Here we look at 8 crystals of three elements. Their density and mean nearest-neighbour distance were calculated with WC, using SIESTA 5.4.2, and are collected in the table.

```json
[
  {"crystal": "TaWN2 (Pmm2)", "density (g/cm³)": 15.6, "mean nearest-neighbour distance (Å)": 2.20},
  {"crystal": "NiCu2Ag (R-3m)", "density (g/cm³)": 9.7, "mean nearest-neighbour distance (Å)": 2.51},
  {"crystal": "RuTeSe (P2_13)", "density (g/cm³)": 8.4, "mean nearest-neighbour distance (Å)": 2.57},
  {"crystal": "TiTaO4 (Cmmm)", "density (g/cm³)": 7.3, "mean nearest-neighbour distance (Å)": 2.00},
  {"crystal": "BaInBi (P6_3/mmc)", "density (g/cm³)": 7.0, "mean nearest-neighbour distance (Å)": 3.31},
  {"crystal": "YCuO3 (cubic perovskite)", "density (g/cm³)": 6.3, "mean nearest-neighbour distance (Å)": 2.03},
  {"crystal": "ZrTiS4 (P2_12_12)", "density (g/cm³)": 3.7, "mean nearest-neighbour distance (Å)": 2.39},
  {"crystal": "K2PtCl6 (Fm-3m)", "density (g/cm³)": 3.5, "mean nearest-neighbour distance (Å)": 2.58}
]
```

Comparing the mean nearest-neighbour distance and the density column, we find no clear trend between them. Look at RuTeSe (mean nearest-neighbour distance 2.57 Å, density 8.4 g/cm³) and K2PtCl6 (mean nearest-neighbour distance 2.58 Å, density 3.5 g/cm³): close in the one, clearly apart in the other.